# Table: mean nearest-neighbour distance, band gap, density and formation energy of crystals of three elements

You'll find 9 crystals of three elements listed below together with their mean nearest-neighbour distance, band gap, density and formation energy, each calculated with PBE+D4 using CP2K 2026.2.

\begin{tabular}{lrrrrr}
\hline
crystal & structure & mean nearest-neighbour distance (Å) & band gap (eV) & density (g/cm³) & formation energy (eV/atom) \\
\hline
K5Sr2Sb3 & I4/mmm & 3.5466 & 0.5 & 2.913 & -0.5318 \\
BiSbTe3 & P2/m & 3.0746 & 0.0 & 7.176 & -0.1922 \\
KHgBr3 & R-3c & 2.9098 & 0.3 & 4.866 & -1.1856 \\
Sr2BrN & R-3m & 2.7863 & 1.9 & 4.563 & -1.4390 \\
GaIn4Sb5 & Imm2 & 2.7684 & 0.0 & 5.569 & -0.0561 \\
GaInTe2 & P-6m2 & 2.6960 & 0.2 & 5.621 & -0.2846 \\
Ga3SbAs2 & I-4m2 & 2.5056 & 0.0 & 5.359 & -0.2032 \\
Ga2SbP & P-4m2 & 2.4649 & 0.2 & 5.015 & -0.1896 \\
AuBiO2 & P4mm & 2.3077 & 0.0 & 11.666 & -0.3619 \\
\hline
\end{tabular}

The table suggests that the band gap tends to be smaller in crystals whose formation energy is higher, at least as a rule. Ga2SbP has a higher formation energy than AuBiO2 (-0.1896 eV/atom against -0.3619 eV/atom), but its band gap, 0.2 eV, is larger than that of AuBiO2, 0.0 eV.

With PBE+D4, calculated band gaps usually fall short of the measured ones.